## Crystals that contain aluminium compared by band gap and mean nearest-neighbour distance

Here we compare 13 crystals that contain aluminium by their band gap and mean nearest-neighbour distance. All values come from calculations with r2SCAN in VASP 6.6.1.

```
crystal             band gap (eV)  mean nearest-neighbour distance (Å)
AlW2Mo (Imm2)                0.00                                2.671
Al2CuAg (P-6m2)              0.00                                2.628
HgAl2Se4 (spinel)            0.92                                2.583
Al7CuRu8 (I4/mmm)            0.00                                2.567
Al8Ni5Cu2Ir (Cmmm)           0.00                                2.497
Al2Ni (I4_1/amd)             0.00                                2.477
Al6SbAs5 (P3m1)              0.83                                2.471
Al2InP3 (I-4m2)              1.88                                2.404
Al2GaInP4 (Pm)               1.84                                2.382
Mg2AlCuS4 (I-42m)            2.63                                2.316
Ti3VAl2C2 (P3m1)             0.00                                2.261
LuAl2BiO6 (R3)               3.51                                1.968
AlH3 (R-3c)                  3.06                                1.706
```

When we move to crystals whose band gap is larger, the mean nearest-neighbour distance mostly becomes smaller. Compare HgAl2Se4 with Ti3VAl2C2: the band gap is 0.92 eV for HgAl2Se4 and 0.00 eV for Ti3VAl2C2, while the mean nearest-neighbour distance is 2.583 Å and 2.261 Å. So the crystal with the larger band gap here has the larger mean nearest-neighbour distance.